### Calculated maximum atomic spin moment and gap between filled and empty levels of point defects in crystals that contain silicon

For 9 point defects in crystals that contain silicon, the maximum atomic spin moment and gap between filled and empty levels were calculated with HSEsol using the unnamed plane-wave code, and the values are given below. Before the values were calculated, the structures were relaxed with PBE.

```
crystal,crystal structure,defect,max. spin moment of an atom (μB),gap between filled and empty levels (eV)
Ru2SiGe,P2_1,"Co-doped, cell of 32 atoms",1.598,0.00
Si3Ge2SnN8,Pm,"Al-doped, cell of 42 atoms",0.228,0.00
Ce2SiSnO8,I-4m2,"Cu interstitial, cell of 37 atoms",0.479,0.00
Mg2SiGeO6,R3,"Mg-on-Ge antisite, cell of 40 atoms",0.216,0.23
SiO2,Pna2_1,"Cu interstitial, cell of 25 atoms",0.195,0.88
Si3Ge3N8,Cc,"Sb-doped, cell of 28 atoms",0.147,0.99
MgHfSi2O7,C2,"Al-doped, cell of 33 atoms",0.386,1.71
Si3GeO8,Immm,"Fe-doped, cell of 36 atoms",1.720,1.75
SiGeSnN4,Pm,"V-doped, cell of 28 atoms",0.727,2.09
```

No clear relation between the gap between filled and empty levels and the maximum atomic spin moment is seen in this table.